The table lists the work function and density of states near the Fermi level of 8 films with (110) faces, calculated with BLYP in SIESTA 5.4.2. The geometries come from a prior relaxation with PBE.

| crystal | crystal structure | film | work function (eV) | DOS within 0.2 eV of the Fermi level (states/eV per atom) |
|---|---|---|---|---|
| CrCo2Si(110) | Heusler | 4.0 Å | 4.0 | 1.201 |
| Fe2CoPd(110) | P4/mmm | 7.8 Å | 4.0 | 0.885 |
| Fe4Co(110) | I4/m | 9.0 Å | 3.3 | 0.765 |
| ScHfCo2(110) | Heusler | 8.9 Å | 3.1 | 0.714 |
| Al4W(110) | I4/m | 9.3 Å | 3.5 | 0.481 |
| Al3NiCuIr(110) | P4mm | 8.4 Å | 4.2 | 0.386 |
| MnPtSb(110) | half-Heusler | 8.8 Å | 4.0 | 0.339 |
| HfTaC2(110) | P4/mmm | 9.1 Å | 2.9 | 0.226 |

Values of density of states near the Fermi level range from 0.226 states/eV per atom for HfTaC2(110) to 1.201 states/eV per atom for CrCo2Si(110). Within these crystals, the work function gives little guide to the density of states near the Fermi level. Averaged over the 4 crystals that contain cobalt, the density of states near the Fermi level is 0.891 states/eV per atom, against 0.358 states/eV per atom for the rest.